For 7 platinum-doped crystals the density of states near the Fermi level, change in volume per atom and distance to the site's neighbours were computed with PBEsol, using the unnamed plane-wave code, and the results are listed below.

<table>
<tr><th>crystal</th><th>crystal structure</th><th>defect</th><th>DOS within 0.4 eV of the Fermi level (states/eV per atom)</th><th>change in volume (%)</th><th>mean distance to neighbours (Å)</th></tr>
<tr><td>Sr2TiFeO6</td><td>P4/mmm</td><td>Pt-doped, cell of 40 atoms</td><td>0.2</td><td>0.5</td><td>1.9772</td></tr>
<tr><td>AgPd2Sn</td><td>P4/mmm</td><td>Pt-doped, cell of 32 atoms</td><td>0.5</td><td>0.1</td><td>2.8194</td></tr>
<tr><td>Ta2AgSb3</td><td>P-4m2</td><td>Pt-doped, cell of 24 atoms</td><td>0.5</td><td>−0.4</td><td>2.7785</td></tr>
<tr><td>W</td><td>bcc</td><td>Pt-doped, cell of 32 atoms</td><td>0.5</td><td>0.0</td><td>2.7693</td></tr>
<tr><td>TiAu2</td><td>I4/mmm</td><td>Pt-doped, cell of 27 atoms</td><td>0.7</td><td>−0.5</td><td>2.7711</td></tr>
<tr><td>TiCoMo</td><td>Ima2</td><td>Pt-doped, cell of 24 atoms</td><td>1.1</td><td>2.3</td><td>2.5776</td></tr>
<tr><td>Cr3Rh</td><td>Pm-3n</td><td>Pt-doped, cell of 32 atoms</td><td>1.4</td><td>0.4</td><td>2.5840</td></tr>
</table>

The highest density of states near the Fermi level in the table belongs to Pt-doped Cr3Rh (1.4 states/eV per atom), and the lowest to Pt-doped Sr2TiFeO6 (0.2 states/eV per atom). For these crystals, knowing the change in volume per atom does not help much in guessing the density of states near the Fermi level.